A table of crystals that contain copper with their transverse speed of sound, elastic constant C44, formation energy and shear modulus

Calculations with PBE in VASP supply the transverse speed of sound, elastic constant C44, formation energy and shear modulus of 12 crystals that contain copper, and these values make up the table below.

```
crystal                transverse speed of sound (km/s)  C44 (GPa)  formation energy (eV/atom)  shear modulus (GPa)
CuAgBr2 (R3m)                                     1.199        6.4                      -0.358                    7
Cu4Br3Cl (Pm-3m)                                  1.288       12.6                      -0.159                   10
GaCuPCl (R3m)                                     2.675       20.3                      -0.426                   28
NiCuTe2 (P-3m1)                                   1.887       26.3                      -0.098                   28
CuO (rock salt)                                   2.233       49.1                      -0.433                   34
MgCuSb (half-Heusler)                             2.516       43.9                      -0.279                   36
SrCuN (P6_3/mmc)                                  2.631       44.2                      -0.058                   40
AlNiCu (P3m1)                                     2.811       51.1                      -0.155                   52
Ga2InCuO4 (P-6m2)                                 3.108       34.6                      -1.372                   62
Al2CuRh (P4/mmm)                                  3.099      100.5                      -0.643                   65
AlCuO2 (R-3m)                                     3.990       38.0                      -2.078                   79
Al2CuRu (P4/mmm)                                  3.511       99.9                      -0.510                   83
```

A higher shear modulus is generally accompanied by a higher transverse speed of sound in this table. Consider, as a counterexample, MgCuSb and GaCuPCl. The shear modulus is 36 GPa for MgCuSb and 28 GPa for GaCuPCl, whereas the transverse speed of sound is 2.516 km/s and 2.675 km/s, so the transverse speed of sound of MgCuSb is lower despite its higher shear modulus. Averaged over the 4 crystals that contain aluminium, the shear modulus is 70 GPa. For the remaining crystals the mean is 31 GPa. Of the crystals in the table, Al2CuRu has the highest shear modulus, at 83 GPa, and CuAgBr2 the lowest, at 7 GPa.